## Computed work function and mean nearest-neighbour distance across films with (111) faces that contain indium

Below are 12 films with (111) faces that contain indium with their work function and mean nearest-neighbour distance, as calculated using Quantum ESPRESSO 7.5 with PBE.

| crystal | crystal structure | film | work function (eV) | mean nearest-neighbour distance (Å) |
|---|---|---|---|---|
| In2Pt(111) | antifluorite | 11.2 Å | 3.946 | 2.7769 |
| Al3In2(111) | – | 12 Å, In at the surface | 3.608 | 2.8582 |
| In2Au(111) | antifluorite | 15.5 Å | 3.857 | 2.8876 |
| Nb2In5(111) | – | 8 Å, Nb at the surface | 3.976 | 2.9434 |
| Ti2In5(111) | – | 8 Å, Ti at the surface | 3.628 | 2.9842 |
| In5Au2(111) | – | 8 Å, Au at the surface | 4.004 | 2.9966 |
| In(111) | bcc | 18.7 Å | 3.740 | 3.2227 |
| LaIn3(111) | Cu3Au type | 13.9 Å | 3.555 | 3.3129 |
| La9Al2In(111) | – | 9 Å, Al at the surface | 2.986 | 3.3836 |
| La9InSn2(111) | – | 9 Å, Sn at the surface | 3.003 | 3.4318 |
| La3In(111) | – | 9 Å, In at the surface | 3.062 | 3.4432 |
| La9Mg2In(111) | – | 9 Å, Mg at the surface | 2.997 | 3.4645 |

Of all entries, In5Au2(111) has the largest work function at 4.004 eV, while La9Al2In(111) has the smallest at 2.986 eV. By and large, mean nearest-neighbour distance decreases as work function increases across these crystals. Compare In5Au2(111) with Al3In2(111). The work function of In5Au2(111) is larger (4.004 eV against 3.608 eV), yet its mean nearest-neighbour distance (2.9966 Å) is larger than that of Al3In2(111) (2.8582 Å). For the 5 entries that contain lanthanum, the mean work function comes to 3.121 eV. For the rest it is 3.823 eV.